# Calculated shear modulus, Debye temperature and longitudinal speed of sound of crystals that contain oxygen

The table below lists the calculated shear modulus, Debye temperature and longitudinal speed of sound of 10 crystals that contain oxygen, obtained with PBEsol in the unnamed plane-wave code.

| crystal | structure | shear modulus (GPa) | elastic Debye temperature (K) | longitudinal speed of sound (km/s) |
|---|---|---|---|---|
| Zn2GaIn3O8 | R-3m | 64 | 452.5 | 6.04 |
| LaNbO4 | C2/c | 54 | 416.1 | 5.74 |
| AlGaP2O8 | C2 | 25 | 401.5 | 4.19 |
| MgSc2GeO6 | P2_1/c | 93 | 682.8 | 7.98 |
| TiCrO3 | R3c | 67 | 573.3 | 7.78 |
| BaSr2CaSb2O | I4mm | 24 | 235.5 | 3.80 |
| ZnCdSn2O4 | P4/mmm | 35 | 307.9 | 4.88 |
| IrRuO4 | I4_1md | 104 | 505.5 | 6.73 |
| Sr3Ti2RuO9 | P-3m1 | 107 | 631.1 | 7.66 |
| HfO2 | I4/m | 46 | 325.2 | 4.54 |

The highest shear modulus in the table belongs to Sr3Ti2RuO9 (107 GPa), and the lowest to BaSr2CaSb2O (24 GPa). The Debye temperature and the shear modulus tend to rise together, with a higher Debye temperature generally accompanied by a higher shear modulus. Still, there are departures from the trend, such as AlGaP2O8 and ZnCdSn2O4. Here AlGaP2O8 has the higher Debye temperature, at 401.5 K against 307.9 K, while its shear modulus is lower, at 25 GPa against 35 GPa.

Calculations of this kind do not tell us whether all of these crystals can actually be made, and some of them exist only on paper.